We report here the longitudinal speed of sound, Poisson's ratio and Young's modulus of 10 crystals of four elements, each calculated with PBE in VASP.

| crystal | structure | longitudinal speed of sound (km/s) | Poisson's ratio | Young's modulus (GPa) |
|---|---|---|---|---|
| LaYAl2O6 | P4/mmm | 7.9 | 0.23 | 321.9 |
| HfTaNb2C4 | Cmmm | 7.3 | 0.21 | 499.5 |
| ScAlIn2N4 | P2/m | 7.1 | 0.26 | 268.0 |
| Li3AlGa2O6 | P31m | 6.3 | 0.28 | 112.6 |
| Ti2NiPtSi2 | Pmc2_1 | 6.3 | 0.26 | 256.0 |
| Ba2ZrPbO6 | P4/mmm | 5.7 | 0.25 | 190.2 |
| TiPbSO2 | P4/mmm | 5.5 | 0.27 | 163.4 |
| SrHfSb2Te2 | P4mm | 3.5 | 0.28 | 68.9 |
| Na4VSbAs4 | I222 | 3.4 | 0.34 | 24.8 |
| MgHgTeSe | R3m | 3.2 | 0.34 | 36.8 |

Crystals with a higher longitudinal speed of sound tend to have a higher Young's modulus as well. One departure from this trend involves Li3AlGa2O6 and Ba2ZrPbO6: although the longitudinal speed of sound of Li3AlGa2O6 is higher (6.3 km/s versus 5.7 km/s), its Young's modulus, 112.6 GPa, is lower than that of Ba2ZrPbO6, 190.2 GPa. A mean longitudinal speed of sound of 7.1 km/s is found for the 3 crystals that contain aluminium, and one of 5.0 km/s for all others.